# Computed gap between filled and empty levels, change in volume per atom and substitution energy for a set of point defects in crystals that contain titanium

All entries in the table below, the gap between filled and empty levels, change in volume per atom and substitution energy of 9 point defects in crystals that contain titanium, are results of calculations with HSE06 performed in the unnamed code.

| crystal | crystal structure | defect | gap between filled and empty levels (eV) | change in volume (%) | substitution energy (eV) |
|---|---|---|---|---|---|
| Ti4Bi2O11 | C2/m | P-doped, cell of 34 atoms | 1.205 | 6.05 | 6.9 |
| Sr2TiO4 | I4/mmm | Se-doped, cell of 35 atoms | 2.838 | 6.58 | 6.1 |
| TiAl2O5 | Cmcm | Se-doped, cell of 48 atoms | 3.418 | 5.45 | 5.7 |
| SrTiO3 | I4/mcm | Mo-doped, cell of 40 atoms | 0.906 | 0.97 | 4.4 |
| TiO2 | I4_1/amd | Gd-doped, cell of 30 atoms | 0.632 | 5.68 | 3.4 |
| TiBi2O5 | Cmc2_1 | S-doped, cell of 32 atoms | 3.596 | 3.58 | 2.6 |
| BaTiO3 | R3m | Mg-doped, cell of 45 atoms | 4.120 | -1.02 | 2.5 |
| PbTiO3 | P4mm | Si-doped, cell of 40 atoms | 1.668 | 0.99 | 0.3 |
| BaTiS4 | C2/c | Zr-doped, cell of 48 atoms | 2.353 | 0.99 | -0.6 |

In this set, no crystal exceeds P-doped Ti4Bi2O11 in substitution energy (6.9 eV), and none falls below Zr-doped BaTiS4 (-0.6 eV). Crystals with a larger change in volume per atom mostly show a higher substitution energy too, even if a few do not follow this pattern. A counterexample is provided by S-doped TiBi2O5 and Mo-doped SrTiO3. With a change in volume per atom of 3.58 %, S-doped TiBi2O5 lies above Mo-doped SrTiO3 at 0.97 %, but its substitution energy, at 2.6 eV, is lower than the 4.4 eV found for Mo-doped SrTiO3. For Zr-doped BaTiS4 and Mg-doped BaTiO3, the change in volume per atom values are 0.99 % and -1.02 %, respectively, so Zr-doped BaTiS4 has the larger change in volume per atom. Its substitution energy of -0.6 eV is nevertheless lower than the 2.5 eV of Mg-doped BaTiO3, which again goes against the tendency.

Here the defects carry no charge, and their energies assume that atoms are exchanged with the pure elements.